# Computed values of Poisson's ratio, elastic constant C44, elastic constant C33 and maximum zone-centre phonon frequency without LO shift for crystals of space group R3m

For 15 crystals of space group R3m, the Poisson's ratio, elastic constant C44, elastic constant C33 and maximum zone-centre phonon frequency without LO shift were obtained from PET-OMAD-S calculations carried out with UPET 0.3.1, and the results are collected in the following table.

<table>
<tr><th>crystal</th><th>Poisson's ratio</th><th>C44 (GPa)</th><th>C33 (GPa)</th><th>max. phonon at Γ, no LO shift (cm⁻¹)</th></tr>
<tr><td>MgSiGe</td><td>0.26</td><td>29</td><td>89</td><td>338.28</td></tr>
<tr><td>Ga7Sb6As</td><td>0.27</td><td>24</td><td>99</td><td>243.05</td></tr>
<tr><td>Ga5Sb4As</td><td>0.27</td><td>24</td><td>101</td><td>243.12</td></tr>
<tr><td>AlGa3InP5</td><td>0.28</td><td>34</td><td>151</td><td>439.18</td></tr>
<tr><td>Y2Sc2GaN5</td><td>0.29</td><td>88</td><td>369</td><td>629.22</td></tr>
<tr><td>Lu2Pt2BiSb</td><td>0.29</td><td>49</td><td>165</td><td>148.52</td></tr>
<tr><td>Al5In2P7</td><td>0.29</td><td>32</td><td>147</td><td>454.38</td></tr>
<tr><td>ZrVWC2</td><td>0.30</td><td>89</td><td>400</td><td>673.74</td></tr>
<tr><td>Ga5As2PN2</td><td>0.31</td><td>40</td><td>196</td><td>604.90</td></tr>
<tr><td>Ga2In5N7</td><td>0.32</td><td>48</td><td>275</td><td>652.45</td></tr>
<tr><td>Mg2Zn2Te3Se</td><td>0.34</td><td>12</td><td>74</td><td>299.64</td></tr>
<tr><td>Al4As2PN</td><td>0.35</td><td>34</td><td>184</td><td>680.53</td></tr>
<tr><td>CdHgTeS</td><td>0.37</td><td>10</td><td>81</td><td>255.54</td></tr>
<tr><td>CdHgS2</td><td>0.38</td><td>14</td><td>91</td><td>289.52</td></tr>
<tr><td>GaInAsN</td><td>0.40</td><td>23</td><td>167</td><td>476.66</td></tr>
</table>

A higher elastic constant C33 is usually accompanied by a higher maximum zone-centre phonon frequency without LO shift in this table. Not every pair follows the trend. Lu2Pt2BiSb, whose elastic constant C33 is higher than that of MgSiGe (165 GPa versus 89 GPa), has a maximum zone-centre phonon frequency without LO shift of 148.52 cm⁻¹, which is lower than the 338.28 cm⁻¹ found for MgSiGe. A mean maximum zone-centre phonon frequency without LO shift of 211.56 cm⁻¹ is found for the 3 entries that contain antimony, against 482.84 cm⁻¹ for the rest of the table.